Crystals that contain vanadium: minimum direct gap, density and volume per atom

Calculated minimum direct gap, density and volume per atom are tabulated for 16 crystals that contain vanadium. Calculations were done with PBEsol in Quantum ESPRESSO.

```
crystal     structure  minimum direct gap (eV)  density (g/cm³)  volume per atom (Å³)
NaVO3            C2/c                     3.30             2.89                13.997
VCu3Se4         P-43m                     1.23             5.56                20.796
ScVO4        I4_1/amd                     2.60             3.81                11.613
V2GaBiO8          P-1                     1.84             6.14                11.459
VAgO3             R-3                     1.41             5.92                11.605
TaVO5          P4/nmm                     1.92             5.67                13.053
Na2SrV4O12     P4/nbm                     2.99             3.16                14.632
Ta3VSe10         Amm2                     0.20             5.27                31.164
Li3VO4          I-42m                     4.17             2.70                10.452
VZn3N3       P6_3/mmc                     0.46             5.83                11.764
LiVF3             R-3                     2.01             3.77                10.127
K3VO4           I-42m                     3.83             2.44                19.744
NbVO5              Pm                     1.41             4.35                12.195
Na3VO4          I-42m                     4.07             2.56                14.920
Cs3VO4          I-42m                     3.34             4.30                24.772
Rb3VO8          I-42m                     1.33             3.85                15.646
```

Li3VO4 has the largest minimum direct gap in the table, at 4.17 eV. Ta3VSe10 has the smallest, at 0.20 eV. Where the density is higher, the minimum direct gap is usually smaller. Against this trend, the minimum direct gap of V2GaBiO8 (1.84 eV) is larger than that of Ta3VSe10 (0.20 eV), even though the density of V2GaBiO8 (6.14 g/cm³) is higher than that of Ta3VSe10 (5.27 g/cm³). A further exception is found for TaVO5 and Rb3VO8: TaVO5 has the higher density (5.67 g/cm³ against 3.85 g/cm³), yet its minimum direct gap is larger than that of Rb3VO8 (1.92 eV against 1.33 eV). Going down a group in the series Li3VO4 4.17 eV, Na3VO4 4.07 eV, K3VO4 3.83 eV, the minimum direct gap goes down at every step.